### Table of change in volume per atom and distance to the site's neighbours for tin-doped crystals

This table collects calculated change in volume per atom and distance to the site's neighbours for 14 tin-doped crystals, obtained with PBEsol in VASP 6.6.1.

\begin{tabular}{lrrrr}
\hline
crystal & crystal structure & defect & change in volume (\%) & mean distance to neighbours (Å) \\
\hline
InCo3BiS2 & R-3m & Sn-doped, cell of 28 atoms & -1.0 & 2.6877 \\
Al2In2SbAs3 & R3m & Sn-doped, cell of 32 atoms & -0.4 & 2.6970 \\
AlGa2SbAs2 & Pmn2\_1 & Sn-doped, cell of 24 atoms & -0.1 & 2.6173 \\
Al3InNi4 & Im-3m & Sn-doped, cell of 32 atoms & 0.0 & 2.5231 \\
AlIn5As2N4 & Cm & Sn-doped, cell of 36 atoms & 0.3 & 2.2559 \\
TiCoSb & half-Heusler & Sn-doped, cell of 24 atoms & 0.3 & 2.5456 \\
Ga2In2SbAs3 & R3m & Sn-doped, cell of 32 atoms & 0.9 & 2.6500 \\
GaInO3 & R3c & Sn-doped, cell of 40 atoms & 1.1 & 2.1195 \\
WN & P6\_3/mmc & Sn-doped, cell of 32 atoms & 1.4 & 2.2594 \\
AlGaBi2 & P-4m2 & Sn-doped, cell of 32 atoms & 1.6 & 2.9230 \\
BaCu2As2 & I4/mmm & Sn-doped, cell of 25 atoms & 1.6 & 2.6179 \\
BAs & zinc blende & Sn-doped, cell of 32 atoms & 1.7 & 2.2145 \\
AlGa2Sb3 & Pm & Sn-doped, cell of 24 atoms & 2.9 & 2.8375 \\
Mn3O4 & I4\_1/amd & Sn-doped, cell of 28 atoms & 3.4 & 2.1351 \\
\hline
\end{tabular}

The distance to the site's neighbours ranges from 2.1195 Å for Sn-doped GaInO3 to 2.9230 Å for Sn-doped AlGaBi2. Across the table, knowing the distance to the site's neighbours of a crystal says little about its change in volume per atom.